### Electron affinity, ionisation energy and band gap for a set of films with (110) faces

Calculations with r2SCAN, performed in GPAW 26.7.0, provide the electron affinity, ionisation energy and band gap of the 15 films with (110) faces gathered in the following table. The geometries were taken from an earlier relaxation with PBE.

```
crystal	crystal structure	film	electron affinity (eV)	ionisation energy (eV)	band gap (eV)
InP(110)	zinc blende	6.3 Å	4.494	5.432	0.938
AlAs(110)	zinc blende	10.1 Å	4.490	5.623	1.133
ZrGeTe4(110)	Cmc2_1	7.7 Å	4.380	4.897	0.516
SiSe2(110)	I-42d	12.1 Å	4.193	6.474	2.281
GaP(110)	zinc blende	15.6 Å	4.139	5.587	1.448
InAs(110)	zinc blende	8.7 Å	4.095	5.166	1.071
GaCuSe2(110)	I-42d	8.0 Å	4.078	5.322	1.244
InCuTe2(110)	I-42d	8.9 Å	3.967	4.896	0.929
GaAs(110)	zinc blende	8.2 Å	3.883	5.257	1.374
Si(110)	Ia-3	7.1 Å, H-capped	3.506	4.832	1.326
SiC(110)	zinc blende	15.5 Å, H-capped	3.180	5.259	2.078
SiGe(110)	zinc blende	6.0 Å, H-capped	3.095	4.883	1.788
NaCl(110)	rock salt	4.0 Å	1.577	6.886	5.309
CsI(110)	rock salt	16.7 Å	1.306	5.375	4.069
CsH(110)	CsCl type	16.3 Å	0.372	2.996	2.623
```

Among these crystals, InP(110) has the largest electron affinity, at 4.494 eV, while CsH(110) has the smallest, at 0.372 eV. The electron affinity and the band gap broadly move in opposite directions: where the electron affinity is larger, the band gap is usually smaller. Not every pair follows this pattern. Although SiSe2(110) has a larger electron affinity than Si(110), 4.193 eV versus 3.506 eV, its band gap of 2.281 eV is larger than that of Si(110), which is 1.326 eV.